Density and volume per atom of crystals that contain selenium from calculation

For this numerical experiment the density and volume per atom of 11 crystals that contain selenium were calculated with PET-MAD-S 1.6, using UPET 0.3.1, and the results are collected in the following table.

| crystal | density (g/cm³) | volume per atom (Å³) |
|---|---|---|
| Mg2SeS (Fmmm) | 3.47 | 19.09 |
| Mg3Se2S (P-3m1) | 3.72 | 19.56 |
| Be4TeSe3 (P-43m) | 4.49 | 18.52 |
| LiSbSe2 (Cm) | 4.88 | 24.40 |
| In2Se2S (P1) | 4.92 | 28.32 |
| Zn4Se3S (P3m1) | 5.01 | 21.97 |
| ZnCd3Se4 (Pm) | 5.48 | 27.20 |
| ZrHfSe4 (P-4m2) | 6.69 | 24.23 |
| Zn3Hg3Te5Se (P31m) | 6.79 | 30.86 |
| Cd2TeSe (P4/nmm) | 6.95 | 25.77 |
| Pb2TeSe (P4mm) | 7.82 | 32.98 |

Within the table, Pb2TeSe has the highest density, at 7.82 g/cm³, while Mg2SeS has the lowest, at 3.47 g/cm³. Crystals with a higher density tend to have a larger volume per atom as well, although the trend is not strict. Not all crystals follow the trend, as ZrHfSe4 and In2Se2S show. The density is higher for ZrHfSe4 (6.69 g/cm³ versus 4.92 g/cm³), but the volume per atom of ZrHfSe4, 24.23 Å³, is smaller than that of In2Se2S, 28.32 Å³. The density of each crystal equals its mean atomic mass divided by its volume per atom, and with u and Å³ as units, the factor 1.6605 turns this into g/cm³.